### Volume per atom, minimum optical phonon frequency, formation energy and density of crystals of space group F-43m

The values of volume per atom, minimum optical phonon frequency, formation energy and density below were calculated, not measured. They cover 15 crystals of space group F-43m and were obtained with MACE-MPA-0 in MACE.

| crystal | volume per atom (Å³) | min. optical phonon at Γ (cm⁻¹) | formation energy (eV/atom) | density (g/cm³) |
|---|---|---|---|---|
| FeCoNi2 | 11.330 | 180 | 0.045 | 8.5 |
| Mn2AlCo | 11.706 | 165 | -0.250 | 6.9 |
| NaScHfTiO6 | 12.396 | -330 | -2.884 | 5.2 |
| ZrNi4Cu | 12.865 | 107 | -0.342 | 8.4 |
| BaMgZrTiO6 | 13.412 | -247 | -2.943 | 4.9 |
| BaCaZrTiO6 | 13.628 | -160 | -3.253 | 5.0 |
| Mn2CuPt | 13.752 | 141 | -0.088 | 11.1 |
| BaSrZrTiO6 | 13.842 | -74 | -3.307 | 5.5 |
| ScNbIr6B | 14.376 | 84 | -0.665 | 16.7 |
| CuAgRhRu | 14.721 | 105 | 0.555 | 10.6 |
| LiNiRhBi | 15.614 | 110 | -0.138 | 10.0 |
| ScZnAlPd | 16.316 | 93 | -0.662 | 6.2 |
| K2MgGeO4 | 18.934 | -168 | -2.027 | 2.6 |
| MgAg4Sn | 20.549 | -39 | -0.036 | 7.7 |
| Sc2AgSn | 22.011 | 60 | -0.122 | 6.0 |

- The minimum optical phonon frequency ranges from -330 cm⁻¹ for NaScHfTiO6 to 180 cm⁻¹ for FeCoNi2.
- On the whole, the density follows the minimum optical phonon frequency upward.
- The tendency does not hold for Mn2AlCo and ScNbIr6B. Mn2AlCo has a higher minimum optical phonon frequency (165 cm⁻¹ vs. 84 cm⁻¹). Its density is nonetheless lower (6.9 g/cm³ vs. 16.7 g/cm³).
- The minimum optical phonon frequency increases steadily along BaMgZrTiO6 -247 cm⁻¹, BaCaZrTiO6 -160 cm⁻¹, BaSrZrTiO6 -74 cm⁻¹. Only one element changes, going down its group.
- The 5 crystals that contain oxygen have a mean minimum optical phonon frequency of -196 cm⁻¹. The others average 101 cm⁻¹.

Some entries in the phonon table are negative. These are imaginary frequencies, listed with a minus sign. They show that the structure is unstable as given.